### On the defect formation energy and maximum gap near the Fermi level of scandium vacancies

Calculations with PBEsol in VASP yield the defect formation energy and maximum gap near the Fermi level of 13 scandium vacancies, which the table collects.

```
crystal     crystal structure                                      defect  defect formation energy (eV)  max. gap near the Fermi level (eV)
ScInO3                    R-3                Sc vacancy, cell of 39 atoms                         13.75                                 3.0
LaScO3                   Pnma                Sc vacancy, cell of 39 atoms                         13.58                                 3.9
ScGaIn2O6                  R3                Sc vacancy, cell of 39 atoms                         13.27                                 2.2
Sc3Zn2InO8                 Cm  Sc vacancy (site 1 of 3), cell of 27 atoms                         12.05                                 2.4
LaSc2BiO6                  R3  Sc vacancy (site 2 of 2), cell of 29 atoms                         10.99                                 2.6
ScGaN2                   P3m1                Sc vacancy, cell of 35 atoms                         10.06                                 1.2
Sc3InN4                  R-3m  Sc vacancy (site 1 of 2), cell of 31 atoms                          9.74                                 1.0
Sc2SnPbO6                  R3  Sc vacancy (site 1 of 2), cell of 29 atoms                          9.70                                 1.1
Sc7AlN8                  C2/m  Sc vacancy (site 1 of 4), cell of 31 atoms                          9.62                                 0.5
Sc6InN7                  C2/m  Sc vacancy (site 1 of 3), cell of 27 atoms                          9.56                                 0.9
Sc3Al2InN6               P3m1  Sc vacancy (site 3 of 3), cell of 47 atoms                          9.07                                 0.6
ScAlN2                   C2/m                Sc vacancy, cell of 31 atoms                          8.99                                 1.3
MgSc2S4                spinel                Sc vacancy, cell of 27 atoms                          7.79                                 1.6
```

As a tendency, the maximum gap near the Fermi level is larger in those crystals whose defect formation energy is higher. The tendency does not hold for the Sc vacancy in Sc3InN4 and the Sc vacancy in MgSc2S4. Although the Sc vacancy in Sc3InN4 has a higher defect formation energy (9.74 eV, compared with 7.79 eV), its maximum gap near the Fermi level is smaller: 1.0 eV against 1.6 eV. Of the crystals in the table, the Sc vacancy in ScInO3 has the highest defect formation energy, 13.75 eV, and the Sc vacancy in MgSc2S4 the lowest defect formation energy, 7.79 eV.

Each defect is neutral, and its energy is stated for exchange of atoms with the pure elements.